Below are the lattice parameter a and density of 6 crystals with the zinc-blende structure, all calculated with revPBE+D3(BJ) using GPAW 26.7.0.

```
crystal  a (Å)  density (g/cm³)
ZnS       5.35              4.2
ZnO       4.59              5.6
GaBi      6.32              7.3
GaSb      6.10              5.6
ZnTe      6.04              5.8
ZnSe      5.63              5.4
```

The density is highest for GaBi (7.3 g/cm³) and lowest for ZnS (4.2 g/cm³). Crystals with a larger lattice parameter a mostly have a higher density as well. ZnSe does not follow this: its lattice parameter a is larger than that of ZnO (5.63 Å against 4.59 Å), yet its density is lower (5.4 g/cm³ against 5.6 g/cm³). Along ZnO 5.6 g/cm³, ZnS 4.2 g/cm³, ZnSe 5.4 g/cm³, ZnTe 5.8 g/cm³, where one element moves down its group, the density follows no steady trend.